So what's in the table: 8 selenium-doped crystals that contain tellurium, with gap between filled and empty levels and distance to the site's neighbours for each, worked out using PBEsol in GPAW.

| crystal | crystal structure | defect | gap between filled and empty levels (eV) | mean distance to neighbours (Å) |
|---|---|---|---|---|
| GeTe | R3m | Se-doped, cell of 32 atoms | 0.4 | 2.9006 |
| InTe | I4/mcm | Se-doped, cell of 32 atoms | 0.0 | 2.6355 |
| SnTe | rock salt | Se-doped, cell of 32 atoms | 0.0 | 3.0468 |
| WTe2 | – | Se-doped, sheet, cell of 36 atoms | 1.2 | 2.5298 |
| Cu3TeS3Cl | R3m | Se-doped, cell of 32 atoms | 0.0 | 2.3662 |
| ZnCdTe2 | P3m1 | Se-doped, cell of 36 atoms | 0.8 | 2.5914 |
| GeBi2Te2S2 | – | Se-doped, sheet, cell of 28 atoms | 0.1 | 3.0227 |
| GaCuTe2 | I-42d | Se-doped, cell of 32 atoms | 0.3 | 2.4557 |

Sorting by distance to the site's neighbours doesn't put gap between filled and empty levels in any recognisable order here.